This table holds calculated maximum atomic spin moment and gap between filled and empty levels for 15 point defects in crystals that contain aluminium. I ran the calculations in VASP 6.6.1 at the rSCAN level. I had relaxed the crystal structures with r2SCAN before these calculations.

```
crystal,crystal structure,defect,max. spin moment of an atom (μB),gap between filled and empty levels (eV)
AlIn3O6,R3,"Hg-doped, cell of 40 atoms",0.1,0.00
YScAlInN4,P2/m,"Sc vacancy, cell of 31 atoms",0.3,0.00
ScAlN2,P3m1,"Se-doped, cell of 36 atoms",0.1,0.00
AlGaPN,Pmn2_1,25% Mn,3.7,0.00
AlInP2,P-4m2,"P vacancy (next to 4 Al), cell of 31 atoms",0.1,0.00
GaAlP2,R3m,"S-doped, cell of 28 atoms",0.3,0.14
Al3Ga2InN6,Cm,"Al vacancy (site 3 of 3), cell of 35 atoms",0.5,0.18
Na3LiAl4O8,C2,"Al vacancy (site 1 of 3), cell of 31 atoms",0.6,0.19
GaAlN2,P3m1,"Al vacancy (site 1 of 2), cell of 31 atoms",0.5,0.47
Al2SiO5,P-1,"V-doped, cell of 32 atoms",0.9,0.53
AlN,wurtzite,"H interstitial, cell of 37 atoms",0.3,0.82
Al6P5N,P31m,"N interstitial, cell of 37 atoms",0.3,0.86
ScAl2GaO6,Imm2,"P-doped, cell of 40 atoms",0.3,1.08
AlBN2,P3m1,"Si-doped, cell of 36 atoms",0.1,1.17
Al2GaF9,Cmmm,"S-doped, cell of 24 atoms",0.6,1.25
```

Separating out the 4 crystals that contain indium gives a mean gap between filled and empty levels of 0.04 eV for them and 0.59 eV for the rest. Sorting the crystals by maximum atomic spin moment does not bring their gap between filled and empty levels into any recognisable order.